Films with (010) faces: computed band gap, electron affinity, mean nearest-neighbour distance and surface energy

Below you find the band gap, electron affinity, mean nearest-neighbour distance and surface energy for 14 films with (010) faces. The numbers are calculated values. We used PBEsol in VASP.

| crystal | crystal structure | film | band gap (eV) | electron affinity (eV) | mean nearest-neighbour distance (Å) | surface energy (J/m²) |
|---|---|---|---|---|---|---|
| PbSO3(010) | P2_1/m | 8.0 Å | 2.56 | 3.48 | 1.734 | 0.434 |
| Ba2TaBiO6(010) | C2/m | 12.1 Å | 2.45 | 2.73 | 2.134 | 0.688 |
| Al4SbAs3(010) | Cm | 4.1 Å | 1.71 | 3.80 | 2.433 | 0.608 |
| Cd3TeSeS(010) | Cm | 6.5 Å | 1.56 | 4.01 | 2.555 | 0.345 |
| Ga3AlN4(010) | Cm | 4.7 Å | 1.46 | 4.12 | 1.854 | 2.097 |
| BaAg2SnSe4(010) | I222 | 7.4 Å | 1.32 | 4.03 | 2.617 | 0.232 |
| Al2In3As3P2(010) | Cm | 8.3 Å | 1.22 | 4.07 | 2.436 | 0.679 |
| Al4SbAs2P(010) | Cm | 8.1 Å | 0.96 | 4.35 | 2.424 | 0.723 |
| Al3AsP2(010) | Imm2 | 11.8 Å | 0.96 | 4.54 | 2.361 | 0.982 |
| GaInAsP(010) | Pm | 18.3 Å | 0.91 | 4.11 | 2.420 | 0.629 |
| NbNO(010) | P2_1/c | 10.0 Å | 0.85 | 2.26 | 1.966 | 2.933 |
| AlIn2N3(010) | Imm2 | 15.2 Å | 0.59 | 4.58 | 1.972 | 1.657 |
| ZnCdO2(010) | Pmc2_1 | 12.0 Å | 0.44 | 5.19 | 2.002 | 0.857 |
| Al2InP3(010) | Imm2 | 5.9 Å | 0.34 | 5.22 | 2.378 | 1.014 |

Of all crystals here, Al2InP3(010) has the largest electron affinity: 5.22 eV. NbNO(010) has the smallest electron affinity: 2.26 eV. In most cases a larger electron affinity goes with a smaller band gap.

The tendency does not always hold. For Ga3AlN4(010) the electron affinity is 4.12 eV, for NbNO(010) it is 2.26 eV. The band gap of Ga3AlN4(010) is 1.46 eV, which is larger than the 0.85 eV of NbNO(010). The mean electron affinity is 3.42 eV for the 4 crystals that contain oxygen. It is 4.28 eV for all the others.